This table gives calculated values of the density, Young's modulus, Debye temperature and bulk modulus for 13 crystals of space group Pm that contain silicon, with every calculation done in UPET 0.3.1 at the PET-OMat-S level.

| crystal | density (g/cm³) | Young's modulus (GPa) | elastic Debye temperature (K) | bulk modulus (GPa) |
|---|---|---|---|---|
| Ni2Pt6Si3Ge | 13.7 | 89.4 | 210.0 | 173.1 |
| Nb3Ir3Si2GeSn | 10.4 | 95.6 | 234.3 | 170.8 |
| Ni3Pt3SiGe2 | 12.5 | 112.6 | 252.5 | 173.8 |
| Hf3PtSi4 | 10.3 | 132.5 | 285.1 | 135.0 |
| HfNi2PtSi4 | 8.5 | 115.4 | 304.6 | 150.1 |
| Pd2PtWSi4 | 9.7 | 158.3 | 334.8 | 158.6 |
| PtIrSi2 | 12.3 | 229.1 | 360.4 | 196.8 |
| V2Pd2Si3Ge | 6.6 | 177.5 | 436.7 | 141.7 |
| Ni3RuSi2Ge2 | 7.5 | 190.6 | 440.7 | 161.3 |
| Zr2HfNbSi4 | 6.9 | 237.2 | 477.5 | 152.3 |
| HfTi2MoSi4 | 6.6 | 225.8 | 492.1 | 159.8 |
| HfTi7Si8 | 5.0 | 227.7 | 569.3 | 145.4 |
| Hf2SiGeO8 | 7.5 | 296.5 | 590.1 | 219.6 |

Of all the crystals in the table, Ni2Pt6Si3Ge has the highest density at 13.7 g/cm³, while HfTi7Si8 has the lowest density at 5.0 g/cm³. In most cases, the crystals with a higher density are the ones whose Debye temperature is lower, so the two properties tend to change in opposite directions. Hf2SiGeO8 does not follow this trend, however: its density is higher than that of V2Pd2Si3Ge (7.5 g/cm³ against 6.6 g/cm³), yet its Debye temperature, 590.1 K, is higher than the 436.7 K of V2Pd2Si3Ge. Another case that goes against the trend involves PtIrSi2 and Hf3PtSi4, where the density of PtIrSi2 (12.3 g/cm³) is higher than that of Hf3PtSi4 (10.3 g/cm³), while the Debye temperature of PtIrSi2, at 360.4 K, is higher than that of Hf3PtSi4, at 285.1 K. Among the 6 crystals that contain platinum, the density averages 11.2 g/cm³, whereas the other crystals average 7.2 g/cm³.